# Computed Debye temperature and Fermi velocity across crystals of space group Immm

We report here the Debye temperature and Fermi velocity of 8 crystals of space group Immm. Each value comes from a PBEsol calculation run in VASP.

```
crystal  elastic Debye temperature (K)  mean Fermi velocity (×10⁵ m/s)
VAu2                            237.37                            2.23
Ag2Mo                           255.95                            3.02
Cu2Ru                           364.65                            3.67
AgW3                            305.03                            4.14
VPt2                            381.94                            4.66
VMo3                            469.56                            6.68
NbWSi2                          394.70                            6.83
NbMo3                           443.45                            7.15
```

Among these crystals, VMo3 has the highest Debye temperature (469.56 K), while VAu2 has the lowest (237.37 K). The Debye temperature and the Fermi velocity tend to rise together: a higher Debye temperature usually comes with a higher Fermi velocity. Against this trend, Cu2Ru has a higher Debye temperature than AgW3 (364.65 K versus 305.03 K), and still the Fermi velocity of Cu2Ru is lower: 3.67 ×10⁵ m/s against 4.14 ×10⁵ m/s.